Lattice parameter a, shear modulus and density of crystals of space group P2/m that contain arsenic

The table lists the lattice parameter a, shear modulus and density of 7 crystals of space group P2/m that contain arsenic, calculated with MACE-MPA-0 in MACE. That a crystal appears here does not mean it can be made. Some exist only on paper, and these calculations do not decide the question.

```
crystal	a (Å)	shear modulus (GPa)	density (g/cm³)
TaMoAs4	7.77	86	9.036
TaNbAs4	7.82	79	8.747
NbMoAs4	7.75	84	7.702
Y2Sc2AlInAs6	6.90	33	5.306
BaSrAs4O12	4.97	52	4.876
RbLaMg4As4	7.50	29	3.947
RbYMg4As4	7.30	30	3.802
```

The highest density belongs to TaMoAs4, the lowest to RbYMg4As4. Density and shear modulus mostly rise together here. Compare TaNbAs4 and NbMoAs4: the density is 8.747 g/cm³ against 7.702 g/cm³, the shear modulus 79 GPa against 84 GPa, so TaNbAs4 combines a higher density with a shear modulus that is lower.